Here we collect the distance to the site's neighbours and change in volume per atom of 14 point defects in crystals that contain carbon. The values come from calculations with PBE, run in VASP 6.6.1.

| crystal | crystal structure | defect | mean distance to neighbours (Å) | change in volume (%) |
|---|---|---|---|---|
| ScRu3C | Pm-3m | 25% Hf | 2.8641 | 0.00 |
| SiGePbC | P3m1 | 25% As, −2.4% biaxial strain in the (0001) plane | 2.4947 | 3.91 |
| MoSi2C3 | P3m1 | 25% Sb | 2.4039 | 19.03 |
| ZrC | rock salt | O-doped, cell of 32 atoms | 2.3967 | -0.32 |
| Si2GeC | Cm | As-doped, cell of 32 atoms | 2.3756 | 0.18 |
| Ti2CN | I4_1/amd | As-doped, cell of 32 atoms | 2.3514 | 4.86 |
| Hf2Ti3CN4 | R3m | 16.7% Zr | 2.2622 | 0.25 |
| Ti2Ta2NbC5 | R3m | 16.7% Hf | 2.2579 | 0.70 |
| TiTa3C4 | Pm-3m | 25% W | 2.2388 | 0.14 |
| Si5PbC6 | P3m1 | Sb-doped, cell of 36 atoms | 2.1375 | 2.47 |
| SiSnC2 | P-4m2 | B-doped, cell of 32 atoms | 2.1032 | 1.17 |
| Si3C2 | R-3m | B-doped, cell of 40 atoms | 1.9536 | 1.58 |
| Li2CN2 | I4/mmm | S-doped, cell of 45 atoms | 1.6240 | 4.06 |
| SiCO4 | C222_1 | 12.5% N | 1.4186 | 1.30 |

There is no clear trend between the change in volume per atom and the distance to the site's neighbours among these crystals. The change in volume per atom is largest for MoSi2C3 with 25% Sb, at 19.03 %. It is smallest for O-doped ZrC, at -0.32 %.